# Computed elastic constant C12, transverse speed of sound and elastic constant C13 of crystals of space group P3m1

Below are elastic constant C12, transverse speed of sound and elastic constant C13 for 13 crystals of space group P3m1. Every value comes from EAM calculations done in LAMMPS.

```
crystal      C12 (GPa)  transverse speed of sound (km/s)  C13 (GPa)
Ti2CuAg          93.14                              2.24       70.5
AlCuAg           95.32                              2.28       84.3
AlCu7Ag8        100.74                              1.87       76.9
Al3Cu4Ag3       102.72                              2.07       77.8
Co3NiCu8Ag4     111.72                              1.88       90.9
CoNiCu2         120.51                              2.61       71.8
Fe2NiCu         139.07                              2.18       63.5
Ni2CuPt         149.59                              2.02       94.8
Fe2Co5Pd3       152.52                              2.37      112.7
Fe2Co5Ni3       156.39                              2.62       93.9
Fe2Co7Pt        159.40                              2.24      118.4
Fe2Co5Pt3       170.71                              2.05      139.0
Co3PdPt2        171.30                              2.16      149.2
```

Of all entries, Fe2Co5Ni3 comes out with the highest transverse speed of sound (2.62 km/s) and AlCu7Ag8 with the lowest transverse speed of sound (1.87 km/s). No clear relation between transverse speed of sound and elastic constant C12 shows up in this table. Those that contain silver, 5 in number, average a transverse speed of sound of 2.07 km/s. For the other crystals the mean is 2.28 km/s. The transverse speed of sound of Fe2NiCu is 2.18 km/s, close to the 2.16 km/s of Co3PdPt2, yet the elastic constant C12 is 139.07 GPa for one and 171.30 GPa for the other. Replacing one element by the next one down its group lowers the transverse speed of sound every time: Fe2Co5Ni3 2.62 km/s, Fe2Co5Pd3 2.37 km/s, Fe2Co5Pt3 2.05 km/s.